### Calculated density of states near the Fermi level and volume per atom of crystals that contain hafnium

Below are the density of states near the Fermi level and volume per atom of 10 crystals that contain hafnium. They were calculated, not measured. The method was optB88-vdW, and the program was CP2K 2026.2.

| crystal | structure | DOS within 0.2 eV of the Fermi level (states/eV per atom) | volume per atom (Å³) |
|---|---|---|---|
| HfSi | Pnma | 0.202 | 17.2 |
| HfWTe3S | P3m1 | 0.250 | 26.9 |
| HfTiWSi6 | P2 | 0.253 | 14.8 |
| Hf2TaNbN4 | Pmm2 | 0.298 | 11.2 |
| HfWC2 | P-6m2 | 0.322 | 13.3 |
| HfTi3CN3 | R3m | 0.360 | 10.3 |
| Hf2PbC | P6_3/mmc | 0.369 | 18.1 |
| HfNbPb2O6 | P4/mmm | 0.390 | 13.9 |
| HfTaSi | P4/nmm | 0.415 | 17.9 |
| HfMoPb2S4 | P-6m2 | 0.597 | 23.1 |

- Sorting the crystals by volume per atom does not put them in any clear order of density of states near the Fermi level.
- No crystal in the table exceeds the density of states near the Fermi level of HfMoPb2S4, which is 0.597 states/eV per atom. None falls below that of HfSi, which is 0.202 states/eV per atom.
- Split the table into the 3 crystals that contain lead and the others. The mean density of states near the Fermi level is 0.452 states/eV per atom in the first group. It is 0.300 states/eV per atom in the second.